We report here the transverse speed of sound, Young's modulus and maximum zone-centre phonon frequency without LO shift of 12 crystals that contain vanadium. Each value comes from a PET-OMat-S calculation run in UPET.

| crystal | transverse speed of sound (km/s) | Young's modulus (GPa) | max. phonon at Γ, no LO shift (cm⁻¹) |
|---|---|---|---|
| Ti2VPt (Heusler) | 2.341 | 138.4 | 240.2 |
| V3Mn (Cmmm) | 2.835 | 150.0 | 266.8 |
| VCrAs2 (P-3m1) | 2.951 | 137.6 | 280.2 |
| ZrV2Co2 (I4/mmm) | 2.236 | 97.5 | 288.6 |
| V3Mn3Sn2 (P-6m2) | 2.576 | 135.2 | 300.1 |
| TiV3Mn8 (P-4m2) | 2.843 | 162.4 | 378.9 |
| VCrN2 (P4/mmm) | 4.330 | 304.2 | 511.7 |
| NbV2C (Cmcm) | 4.386 | 347.5 | 533.4 |
| V3Al2N (P4_132) | 4.792 | 287.4 | 577.4 |
| HfTiVN3 (Imm2) | 3.833 | 326.4 | 602.0 |
| ZrVN2 (Imm2) | 4.794 | 379.6 | 620.8 |
| ZrV2CN2 (Imm2) | 4.551 | 333.8 | 652.3 |

At the upper end of the Young's modulus column stands ZrVN2 with 379.6 GPa. At the lower end stands ZrV2Co2 with 97.5 GPa. There is a general tendency for the Young's modulus to be higher in crystals whose transverse speed of sound is higher. Not every pair follows the rule. For VCrAs2 the transverse speed of sound is 2.951 km/s and for V3Mn it is 2.835 km/s, yet the Young's modulus of VCrAs2 (137.6 GPa) is lower than that of V3Mn (150.0 GPa).